Calculated values of gap between filled and empty levels and maximum atomic spin moment for 10 point defects in crystals that contain oxygen are collected in the table. The calculations used mBEEF in VASP 6.6.1. All structures come from an earlier relaxation with r2SCAN, a different method.

| crystal | crystal structure | defect | gap between filled and empty levels (eV) | max. spin moment of an atom (μB) |
|---|---|---|---|---|
| LiLa2FeO6 | R-3 | Ir-doped, cell of 40 atoms | 0.000 | 2.398 |
| Ta2O5 | C2/c | 25% Ir | 0.018 | 1.055 |
| TiNiO3 | R-3 | Nb-doped, cell of 40 atoms | 0.000 | 1.632 |
| ZnGeO3 | Pnma | Ga-doped, cell of 40 atoms | 0.000 | 0.054 |
| BaCu2O2 | I4_1/amd | Co-doped, cell of 30 atoms | 1.270 | 1.900 |
| HfWO5 | Cc | Ta-doped, cell of 28 atoms | 0.638 | 0.610 |
| Bi2SeO2 | I4/mmm | Nb-doped, cell of 25 atoms | 0.000 | 1.277 |
| InGaZnO4 | R3m | Au-doped, cell of 28 atoms | 0.410 | 0.481 |
| SrSnO3 | Imma | 16.7% P | 0.000 | 0.368 |
| CdSnO3 | Pnma | Ga-doped, cell of 40 atoms | 0.000 | 0.116 |

At the top of the range, Ir-doped LiLa2FeO6 reaches a maximum atomic spin moment of 2.398 μB. At the bottom stands Ga-doped ZnGeO3 with 0.054 μB. Here, knowing the gap between filled and empty levels of a crystal says little about its maximum atomic spin moment.